## Computed values for crystals with the antifluorite structure: lattice parameter a, density and formation energy

This table covers 7 crystals with the antifluorite structure. For each, the lattice parameter a, density and formation energy were computed with PBEsol. ABINIT 10.8.3 was used.

\begin{tabular}{lrrr}
\hline
crystal & a (Å) & density (g/cm³) & formation energy (eV/atom) \\
\hline
Ga2Pt & 5.9246 & 10.68 & -0.59 \\
Zn2Ge & 5.9407 & 6.44 & 0.09 \\
In2Pd & 6.3614 & 8.67 & -0.40 \\
Ag2Pb & 6.5795 & 9.86 & 0.33 \\
Mg2Sn & 6.7500 & 3.61 & -0.22 \\
Mg2Pb & 6.8396 & 5.31 & -0.09 \\
In2Sn & 7.1135 & 6.43 & 0.06 \\
\hline
\end{tabular}

The density ranges from 3.61 g/cm³ for Mg2Sn to 10.68 g/cm³ for Ga2Pt. On the whole, the density is lower in crystals whose lattice parameter a is larger. The trend is not without exceptions. Ag2Pb is an exception. Its lattice parameter a is larger than that of Zn2Ge (6.5795 Å against 5.9407 Å). Yet its density, 9.86 g/cm³, is higher than that of Zn2Ge, 6.44 g/cm³. Ga2Pt and Zn2Ge have nearly the same lattice parameter a: 5.9246 Å and 5.9407 Å. Their density differs clearly, 10.68 g/cm³ against 6.44 g/cm³.